SIESTA calculations at the PBE level supplied the mean nearest-neighbour distance, density and minimum direct gap of the 11 crystals that contain tellurium collected here.

```
crystal               mean nearest-neighbour distance (Å)  density (g/cm³)  minimum direct gap (eV)
GeTe (R3m)                                         2.8735             5.66                    0.848
Mg2Hg2Te3Se (Fmm2)                                 2.7348             5.56                    0.672
Ga2Te5 (I4/m)                                      2.7564             5.50                    0.980
ZnCd4Te5 (Imm2)                                    2.8023             5.45                    0.676
Ga2CdTe4 (I-4)                                     2.7169             5.33                    1.002
InBiTeS2 (Imm2)                                    2.6602             4.58                    1.378
Mg2Cd2Te3Se (Fmm2)                                 2.7272             4.51                    1.385
Mg2Zn2Te3Se (Fmm2)                                 2.6302             4.32                    1.525
LiGaTeS (Aem2)                                     2.4643             3.79                    0.796
Mg4Te3Se (I-42m)                                   2.7106             3.52                    2.265
Li2Te (antifluorite)                               2.8488             3.30                    3.127
```

Crystals with a larger minimum direct gap tend to have a lower density. The rule does not hold for every pair. Ga2CdTe4 has a larger minimum direct gap than LiGaTeS (1.002 eV against 0.796 eV), yet a higher density (5.33 g/cm³ against 3.79 g/cm³). Replacing one element, step by step, by the one below it in the same group lowers the minimum direct gap throughout: Mg2Zn2Te3Se 1.525 eV, Mg2Cd2Te3Se 1.385 eV, Mg2Hg2Te3Se 0.672 eV. No other crystal in the table reaches the minimum direct gap of Li2Te, 3.127 eV, and none falls below that of Mg2Hg2Te3Se, 0.672 eV.